Here you find 12 sheets that contain tellurium, each with its ionisation energy, electron affinity and band gap. These numbers come from r2SCAN calculations run in VASP 6.6.1. For the geometry, we used structures that had already been relaxed with r2SCAN+D3(BJ).

\begin{tabular}{lrrrr}
\hline
crystal & form & ionisation energy (eV) & electron affinity (eV) & band gap (eV) \\
\hline
Ga4TeSe3 & 2 layers & 5.401 & 3.697 & 1.70 \\
Bi2Te2S & single layer & 5.653 & 4.435 & 1.22 \\
BiSb5Te9 & 2 layers & 4.902 & 4.249 & 0.65 \\
BiSbTe2Se & 3 layers & 5.019 & 4.467 & 0.55 \\
Sb2Te3 & 2 layers & 4.837 & 4.220 & 0.62 \\
Bi2Sb4Te3Se6 & 2 layers & 5.477 & 4.665 & 0.81 \\
Sb4Te5Se & 2 layers & 4.860 & 4.334 & 0.53 \\
Hf2TeSeS2 & single layer & 5.165 & 5.002 & 0.16 \\
GaIn5Te3Se3 & single layer & 5.844 & 3.943 & 1.90 \\
Bi2TeSe2 & parallel, Se over Se & 5.978 & 4.687 & 1.29 \\
Bi2Te2Se & single layer & 5.632 & 4.471 & 1.16 \\
WMoTe4 & single layer & 4.939 & 3.773 & 1.17 \\
\hline
\end{tabular}

In most cases, the crystal with the higher ionisation energy also has the larger band gap. An exception: Hf2TeSeS2 has an ionisation energy of 5.165 eV and BiSb5Te9 one of 4.902 eV, so the ionisation energy of Hf2TeSeS2 is higher. Even so, the band gap of Hf2TeSeS2 (0.16 eV) is smaller than that of BiSb5Te9 (0.65 eV).

A further case that runs against the tendency: Bi2Te2S has a higher ionisation energy than Ga4TeSe3 (5.653 eV and 5.401 eV), and still its band gap is smaller, at 1.22 eV compared with 1.70 eV for Ga4TeSe3. Of all crystals here, Hf2TeSeS2 comes out with the smallest band gap, 0.16 eV. At the other end is GaIn5Te3Se3, with 1.90 eV. Among the entries, 5 crystals contain antimony. Their band gap averages 0.63 eV, and that of the other crystals 1.23 eV.